## Crystals that contain titanium: calculated density, mean nearest-neighbour distance and formation energy

Each row of the table below is one of 10 crystals that contain titanium. The columns give the density, mean nearest-neighbour distance and formation energy, which we calculated with optB86b-vdW in VASP 6.6.1.

```
crystal            structure  density (g/cm³)  mean nearest-neighbour distance (Å)  formation energy (eV/atom)
Ti4AlMo2Sn              R-3m            6.731                                2.716                      -0.304
Sr2TiSnO6               Pmm2            5.655                                2.108                      -2.927
BaTiO3      cubic perovskite            6.013                                2.170                      -3.357
TiAl3                 I4/mmm            3.414                                2.748                      -0.415
HfTiGe2                 Amm2            8.842                                2.653                      -0.497
ZrTiGe2                 P2/m            6.684                                2.669                      -0.574
ZrTiSi2                 P2/m            5.006                                2.629                      -0.562
Zr2TiSnS8               C2/m            3.760                                2.503                      -1.311
HfTi2CN2              I4/mmm            8.257                                2.122                      -1.611
Ti3C2N                I4/mmm            5.101                                2.134                      -1.330
```

Next we compared the mean nearest-neighbour distance with the formation energy. Crystals with a larger mean nearest-neighbour distance mostly had a higher formation energy as well, though not in every case. The trend did not hold for every pair. BaTiO3 had the larger mean nearest-neighbour distance (2.170 Å against 2.122 Å), yet its formation energy (-3.357 eV/atom) was lower than that of HfTi2CN2 (-1.611 eV/atom). We compared Sr2TiSnO6 and HfTi2CN2, which had nearly the same mean nearest-neighbour distance: 2.108 Å and 2.122 Å. Their formation energy came out clearly different, at -2.927 eV/atom and -1.611 eV/atom.